## On the band gaps of crystals of space group R-3m that contain oxygen

The table lists the band gaps of 9 crystals of space group R-3m that contain oxygen, calculated with HSE06 in the unnamed code. Relaxation of the crystal structures had been done with r2SCAN before the present calculations. Unlike the other columns, the mean atomic mass is taken from the formula, not from the calculations.

| crystal | mean atomic mass (u) | band gap (eV) |
|---|---|---|
| NaBiO2 | 66.0 | 1.88 |
| ScAgO2 | 46.2 | 3.52 |
| LaCuO2 | 58.6 | 3.83 |
| NaCoO2 | 28.5 | 4.13 |
| Zr4HfO10 | 46.9 | 5.02 |
| Ba3Ta2O8 | 69.4 | 6.06 |
| Ba3Nb2O8 | 55.8 | 6.14 |
| Ba3As2O8 | 53.1 | 6.28 |
| Ba3P2O8 | 46.3 | 7.00 |

- Between mean atomic mass and band gap, the values in the table reveal no clear connection.
- The band gap ranges from 1.88 eV for NaBiO2 to 7.00 eV for Ba3P2O8.
- A nearly equal mean atomic mass, 46.2 u for ScAgO2 and 46.3 u for Ba3P2O8, does not mean a similar band gap. The values are 3.52 eV and 7.00 eV.
- A mean band gap of 6.37 eV is found for the 4 crystals that contain barium, compared with 3.68 eV for the rest.